This table contains calculated density and maximum zone-centre phonon frequency without LO shift for 10 crystals that contain boron. Method: PBEsol. Code: VASP.

| crystal | density (g/cm³) | max. phonon at Γ, no LO shift (cm⁻¹) |
|---|---|---|
| Li4BN2Cl (P4/mmm) | 1.24 | 1661 |
| AlBN2 (Pmc2_1) | 3.40 | 1008 |
| AlBN2 (Pmn2_1) | 3.41 | 993 |
| CsMo2BO8 (P-3m1) | 3.91 | 1013 |
| B2AsP (P3m1) | 4.21 | 761 |
| Sc2BN3 (P-3m1) | 4.28 | 744 |
| AlInBN3 (P2_1) | 5.43 | 890 |
| GaBAsN (R3m) | 5.53 | 906 |
| GaBSb2 (P-4m2) | 5.89 | 515 |
| ScCo3B2 (P6/mmm) | 6.79 | 690 |

ScCo3B2 has the highest density in the table, 6.79 g/cm³. The lowest is that of Li4BN2Cl, 1.24 g/cm³. The table shows a broad inverse relation between maximum zone-centre phonon frequency without LO shift and density: a higher maximum zone-centre phonon frequency without LO shift usually accompanies a lower density. Counter to this, GaBAsN combines a higher maximum zone-centre phonon frequency without LO shift than B2AsP (906 cm⁻¹ against 761 cm⁻¹) with a higher density (5.53 g/cm³ against 4.21 g/cm³).